Listed here are 9 point defects in crystals that contain nitrogen together with their distance to the site's neighbours, substitution energy and change in volume per atom, each obtained from a SevenNet-0 calculation in SevenNet 0.13.0.

```
crystal   crystal structure                                                               defect  mean distance to neighbours (Å)  substitution energy (eV)  change in volume (%)
ScInN2                 R-3m   Pb-doped, −2% biaxial strain in the (0001) plane, cell of 28 atoms                           2.4340                       2.1                  1.17
GaAlN2                 C222  Hg-doped, −0.5% biaxial strain in the (110) plane, cell of 32 atoms                           2.1979                       6.5                  2.30
ZrHf3N4              P4/mmm                                            O-doped, cell of 32 atoms                           2.3542                      -0.9                  0.14
Ga4PN3                 P3m1                                           Ge-doped, cell of 32 atoms                           2.3903                       0.8                  0.50
ZrN                  I4/mmm    Sc-doped, +3% biaxial strain in the (001) plane, cell of 32 atoms                           2.3092                      -0.7                 -0.25
MoN                P6_3/mmc                                           Nb-doped, cell of 32 atoms                           2.2108                      -0.9                  0.37
YSc2InN4             I4/mmm                                            C-doped, cell of 32 atoms                           2.3484                       2.6                  0.48
TaNb2N3               P-6m2                                            C-doped, cell of 24 atoms                           2.2366                       1.7                  0.51
Ti4CN3                Pm-3m                                            O-doped, cell of 32 atoms                           2.1239                      -3.2                 -0.48
```

At 6.5 eV, the substitution energy of Hg-doped GaAlN2 is the highest listed here. The lowest value, -3.2 eV, is that of O-doped Ti4CN3. In general, the substitution energy tends to be higher where the change in volume per atom is larger, though not in every case. For C-doped TaNb2N3 (change in volume per atom 0.51 %, substitution energy 1.7 eV) and C-doped YSc2InN4 (change in volume per atom 0.48 %, substitution energy 2.6 eV), the tendency fails: the larger change in volume per atom belongs to C-doped TaNb2N3, yet its substitution energy is lower. These are neutral defects, and the energies assume that atoms are exchanged with the pure elements.